Crystals of space group C2/m: maximum atomic spin moment, formation energy and density

Calculated maximum atomic spin moment, formation energy and density (method PBEsol, code Quantum ESPRESSO) are tabulated for 9 crystals of space group C2/m.

| crystal | max. spin moment of an atom (μB) | formation energy (eV/atom) | density (g/cm³) |
|---|---|---|---|
| MnFe6 | 2.249 | 0.0325 | 8.54 |
| Fe2PdPt | 2.905 | -0.0461 | 12.81 |
| Cr5Te8 | 2.901 | -0.1427 | 6.86 |
| TiTa2VSe8 | 1.388 | -0.7347 | 7.35 |
| CrAuO2 | 2.260 | -1.2999 | 10.08 |
| CrPtO2 | 2.173 | -1.3767 | 10.80 |
| Mn3Zn2O8 | 2.427 | -1.6890 | 5.35 |
| Ba2LaRuO6 | 1.498 | -2.4632 | 6.58 |
| La2MnSnO6 | 3.967 | -2.5629 | 6.85 |

Of all entries, the maximum atomic spin moment is largest for La2MnSnO6, at 3.967 μB, and smallest for TiTa2VSe8, at 1.388 μB. Sorting by maximum atomic spin moment leaves the formation energy without a recognizable pattern. The 3 crystals that contain manganese have a mean maximum atomic spin moment of 2.881 μB. For the others, the mean is 2.188 μB.